## Crystals that contain germanium, calculated minimum optical phonon frequency and basal-plane Drude plasma energy

Given below: minimum optical phonon frequency and basal-plane Drude plasma energy of 17 crystals that contain germanium. All values were calculated with r2SCAN, using the unnamed code.

| crystal | structure | min. optical phonon at Γ (cm⁻¹) | basal-plane Drude plasma energy (eV) |
|---|---|---|---|
| WMoSi2Ge2 | P4mm | 138.80 | 2.2 |
| WMoSi2Ge2 | P4/mmm | 137.14 | 2.3 |
| WSiGe | P4/nmm | 127.07 | 2.5 |
| HfTiGe2 | P4/mmm | 91.95 | 2.6 |
| TiMoGe | P3m1 | 138.30 | 3.1 |
| W2SiGe | P-6m2 | 148.04 | 3.2 |
| Mo2GeC | P-6m2 | 182.15 | 3.5 |
| LaGe2 | I4_1/amd | 59.45 | 3.9 |
| HfNbGe2 | P4/mmm | 76.97 | 4.1 |
| WMoGe | P3m1 | 25.13 | 4.2 |
| ZrTaGe2 | P4/mmm | 80.64 | 4.2 |
| LaMg2Ge2 | P-3m1 | 107.49 | 4.3 |
| NaMgGe | P4/nmm | 101.99 | 4.5 |
| TaWGe4 | P4/mmm | 121.11 | 4.6 |
| LiZnGe | P6_3mc | 63.05 | 5.3 |
| LiAuGe | P6_3/mmc | -32.61 | 6.0 |
| Pd2SiGe | P4/mmm | -32.53 | 6.8 |

- In most cases, the crystal with the higher minimum optical phonon frequency has the lower basal-plane Drude plasma energy.
- TaWGe4 and LaGe2 go against this. TaWGe4 has the higher minimum optical phonon frequency (121.11 cm⁻¹ against 59.45 cm⁻¹), yet its basal-plane Drude plasma energy is higher: 4.6 eV against 3.9 eV.
- For the 5 crystals that contain molybdenum, the basal-plane Drude plasma energy averages 3.1 eV. For the remaining crystals it averages 4.3 eV.

Negative entries in the phonon table denote imaginary frequencies. Their presence shows that the structure is not stable in this form.